For 8 crystals of space group R-3m that contain oxygen, the band gaps were calculated with SCAN in VASP and are given below. Structure relaxation was done separately, with PBE, before these calculations. No calculation is involved in the mean atomic mass. It is fixed by the formula.

| crystal | band gap (eV) | mean atomic mass (u) |
|---|---|---|
| CuBiO2 | 0.00 | 76 |
| MgPtO2 | 0.00 | 63 |
| LiBiO2 | 1.41 | 62 |
| KPd2O3 | 0.54 | 50 |
| Zr3HfO8 | 3.86 | 48 |
| NbGeO4 | 0.00 | 38 |
| MnO | 1.58 | 35 |
| ZrSiO4 | 4.32 | 31 |

Across the table, the band gap largely falls as the mean atomic mass rises. LiBiO2 and NbGeO4 do not follow this: LiBiO2 has the higher mean atomic mass (62 u against 38 u), but its band gap is larger (1.41 eV against 0.00 eV).